### Exercise on crystals of four elements: net spin moments per atom

For this exercise we calculated the net spin moments per atom of 12 crystals of four elements with PBE, using GPAW with local orbitals, and collected the results in the table. Before the calculations, all structures were relaxed with a different method, PBEsol. No calculation is behind the mean atomic mass. The formula of each crystal determines it. Not all of these crystals need be possible to make. The calculations do not settle that question, and some entries exist only on paper.

| crystal | net moment per atom (μB) | mean atomic mass (u) |
|---|---|---|
| Li2VSeS (Cmm2) | 0.49 | 35.2 |
| V2Sb2P3Cl3 (Pmm2) | 0.40 | 54.5 |
| Fe2Sb2P3Cl3 (Pmm2) | 0.44 | 55.4 |
| TaFeSn2O6 (Fm-3m) | 0.48 | 57.0 |
| TiCo6SiGe5 (P6mm) | 0.03 | 61.0 |
| FeRuBi2O6 (R3) | 0.39 | 67.1 |
| AlFeCu3Pd3 (P-4m2) | 0.45 | 74.1 |
| TaFePb2O6 (Fm-3m) | 0.48 | 74.7 |
| LiMnBe3Au3 (R3) | 0.00 | 85.0 |
| MnBe3AgAu3 (R3) | 0.00 | 97.6 |
| MnBe3CdAu3 (R3) | 0.00 | 98.2 |
| MnBe3Au3Hg (R3) | 0.00 | 109.2 |

Split the table into the 4 crystals that contain beryllium and the rest. The mean net spin moment per atom is 0.00 μB in the first group and 0.40 μB in the second. Compare the net spin moment per atom with the mean atomic mass: where the first is larger, the second is usually lower. A counterexample is found in TaFePb2O6 and V2Sb2P3Cl3: 0.48 μB against 0.40 μB in net spin moment per atom, so TaFePb2O6 has the larger net spin moment per atom, but 74.7 u against 54.5 u in mean atomic mass, so its mean atomic mass is higher.